# Table of outward shift of the neighbours and density of states near the Fermi level for hafnium vacancies

The unnamed code was used with PBEsol to calculate the outward shift of the neighbours and density of states near the Fermi level of 16 hafnium vacancies. The table gives the results.

| crystal | crystal structure | defect | mean outward shift of neighbours (Å) | DOS within 0.4 eV of the Fermi level (states/eV per atom) |
|---|---|---|---|---|
| ZrHf3WMoN6 | R3 | Hf vacancy (site 2 of 3), cell of 47 atoms | 0.12 | 0.41 |
| ScHf6N8 | Fm-3m | Hf vacancy, cell of 29 atoms | 0.11 | 0.11 |
| Hf3N2 | R-3m | Hf vacancy (6-fold site), cell of 34 atoms | 0.11 | 0.49 |
| ZrHf4C5 | C2/m | Hf vacancy (site 2 of 2), cell of 29 atoms | 0.10 | 0.29 |
| Hf5C2N3 | R-3m | Hf vacancy (next to 6 C), cell of 29 atoms | 0.10 | 0.23 |
| Hf2CN | R-3m | Hf vacancy, cell of 51 atoms | 0.10 | 0.19 |
| Hf6Al2CN | C2/m | Hf vacancy (next to 1 C and 1 N), cell of 29 atoms | 0.04 | 0.60 |
| HfTaNbC3 | Imm2 | Hf vacancy, cell of 29 atoms | 0.03 | 0.26 |
| Hf2Au | I4/mmm | Hf vacancy, −0.75% biaxial strain in the (001) plane, cell of 26 atoms | 0.00 | 0.65 |
| HfCoNiSi2 | C2/m | Hf vacancy, cell of 29 atoms | 0.00 | 0.62 |
| HfW2 | cubic Laves | Hf vacancy, cell of 23 atoms | 0.00 | 0.70 |
| HfCr2 | P6_3/mmc | Hf vacancy, cell of 35 atoms | -0.01 | 1.05 |
| ZrHfFe4 | P-6m2 | Hf vacancy, cell of 35 atoms | -0.04 | 1.03 |
| HfCo2 | cubic Laves | Hf vacancy, cell of 23 atoms | -0.04 | 1.28 |
| Hf3NbCo8 | R3m | Hf vacancy (next to 12 Co, 1 Hf and 3 Nb), cell of 35 atoms | -0.07 | 1.35 |
| HfTiSi4 | F222 | Hf vacancy, cell of 35 atoms | -0.09 | 0.40 |

The density of states near the Fermi level is highest for the Hf vacancy in Hf3NbCo8 and lowest for the Hf vacancy in ScHf6N8. The values are 1.35 states/eV per atom and 0.11 states/eV per atom. The density of states near the Fermi level tends to fall as the outward shift of the neighbours rises. It is mostly lower where the outward shift of the neighbours is larger. Check the Hf vacancy in HfW2 and the Hf vacancy in HfTiSi4 for yourself. The Hf vacancy in HfW2 has the larger outward shift of the neighbours (0.00 Å, against -0.09 Å for the Hf vacancy in HfTiSi4), yet its density of states near the Fermi level (0.70 states/eV per atom) is higher than that of the Hf vacancy in HfTiSi4 (0.40 states/eV per atom). The Hf vacancy in ZrHf3WMoN6 and the Hf vacancy in Hf5C2N3 form another exception. The Hf vacancy in ZrHf3WMoN6 has the larger outward shift of the neighbours, 0.12 Å against 0.10 Å. Its density of states near the Fermi level is nonetheless higher, 0.41 states/eV per atom against 0.23 states/eV per atom. Of the crystals listed, 3 contain cobalt. Their density of states near the Fermi level averages 1.08 states/eV per atom, against 0.49 states/eV per atom for the others.